This table summarizes calculated values of minimum direct gap, ionisation energy and electron affinity for 7 sheets that contain sulfur. Each value comes from HSEsol, as implemented in VASP. The crystal structures entering these calculations had been relaxed with PBE+D3(BJ) in a prior step.

```
crystal,form,minimum direct gap (eV),ionisation energy (eV),electron affinity (eV)
ZrS2,"turned 180°, S over a deeper S",2.49,6.923,5.2
In2S3,"parallel, S over S",1.81,7.497,5.8
BiSbS3,2 layers,1.34,6.234,4.9
SnS2,"parallel, S over a deeper S",2.51,7.345,5.1
Sb2S3,single layer,1.34,6.175,5.0
WS2,single layer,2.43,6.103,3.7
MoS2,"turned 180°, S over Mo",2.37,5.886,4.1
```

Among these crystals, In2S3 has the largest electron affinity, at 5.8 eV, while WS2 has the smallest, at 3.7 eV. Crystals with a larger electron affinity tend to have a higher ionisation energy as well. An example of an exception is provided by ZrS2 and SnS2. The electron affinity is larger for ZrS2 (5.2 eV) than for SnS2 (5.1 eV), but the ionisation energy is lower for ZrS2, at 6.923 eV against 7.345 eV.